Crystals of two elements: calculated volume per atom, Fermi velocity and minimum optical phonon frequency

Calculated values of the volume per atom, Fermi velocity and minimum optical phonon frequency are presented for 6 crystals of two elements. The calculations were carried out with Quantum ESPRESSO 7.5 at the WC level.

| crystal | volume per atom (Å³) | mean Fermi velocity (×10⁵ m/s) | min. optical phonon at Γ (cm⁻¹) |
|---|---|---|---|
| NiSi2 (fluorite) | 13.1 | 6.7 | 306 |
| Al2Co (antifluorite) | 14.7 | 5.7 | 280 |
| TaPd3 (Cu3Au type) | 15.2 | 2.1 | 110 |
| TaPt3 (Cu3Au type) | 15.5 | 2.5 | 103 |
| AuSn (NiAs type) | 22.6 | 11.4 | 53 |
| ZnIn2 (fluorite) | 23.0 | 13.4 | 103 |

The minimum optical phonon frequency and the volume per atom broadly move in opposite directions: where the former is higher, the latter is usually smaller. ZnIn2 and AuSn run counter to this tendency. The minimum optical phonon frequency of ZnIn2 (103 cm⁻¹) exceeds that of AuSn (53 cm⁻¹), whereas the volume per atom of ZnIn2 (23.0 Å³) is larger than that of AuSn (22.6 Å³).